The table below lists the maximum shift of a host atom and defect formation energy of 18 point defects in crystals that contain zinc, all calculated with MACE-MPA-0 in MACE.

| crystal | crystal structure | defect | max. shift of a host atom (Å) | defect formation energy (eV) |
|---|---|---|---|---|
| Zn4GeSnO8 | F-43m | Sn-on-Zn antisite, cell of 28 atoms | 0.099 | 1.356 |
| MgZnSn2O6 | R3 | Zn-on-Sn antisite (site 2 of 2), cell of 40 atoms | 0.154 | 3.202 |
| Zn2Cd5Se6S | R3m | Cd-on-Zn antisite (site 2 of 2), cell of 42 atoms | 0.164 | 0.038 |
| MgZn3O4 | I-42m | Zn vacancy (site 2 of 2), cell of 31 atoms | 0.176 | 4.501 |
| MgZnSi2O6 | R3 | Si-on-Mg antisite, cell of 40 atoms | 0.191 | 4.849 |
| MgZnGe2O6 | R3 | O vacancy (4-fold site), cell of 39 atoms | 0.214 | 4.804 |
| Li2Zn2GaSb | Pm | Ga-on-Sb antisite (next to 6 Li and 5 Zn), cell of 36 atoms | 0.233 | 0.293 |
| ZnCd4Te3S2 | R3m | S-on-Te antisite (next to 3 Cd and 1 Zn), cell of 30 atoms | 0.256 | −0.497 |
| MgZnSe2 | P3m1 | Mg interstitial, cell of 37 atoms | 0.282 | 0.654 |
| Zn5CdO6 | R3 | O vacancy (site 3 of 4), cell of 23 atoms | 0.296 | 4.420 |
| ZnAl4CdO8 | Cm | Al vacancy (site 2 of 4), cell of 27 atoms | 0.309 | 10.237 |
| Zn3CdO4 | Cm | O vacancy (site 5 of 8), cell of 31 atoms | 0.319 | 4.207 |
| Na2Zn2O3 | P2_1/c | O vacancy (3-fold site), cell of 27 atoms | 0.394 | 3.998 |
| ZrZn | CsCl type | O interstitial, cell of 33 atoms | 0.448 | −3.459 |
| Mg4Zn3O7 | C2/m | O vacancy (site 4 of 4), cell of 55 atoms | 0.515 | 5.551 |
| MgZn2CdO4 | Pm | O interstitial, cell of 33 atoms | 0.818 | 1.163 |
| Zn3Hg3Te2Se3S | P31m | Hg interstitial, cell of 37 atoms | 0.917 | 1.628 |
| Zn5HgSe6 | Pm | Se vacancy (site 3 of 6), cell of 23 atoms | 1.427 | 3.675 |

The defect formation energy ranges from −3.459 eV for the O interstitial in ZrZn up to 10.237 eV for the Al vacancy in ZnAl4CdO8. We see no consistent pattern between the maximum shift of a host atom and the defect formation energy among these entries. The mean defect formation energy is 4.390 eV for the 11 crystals that contain oxygen and 0.333 eV for all the others.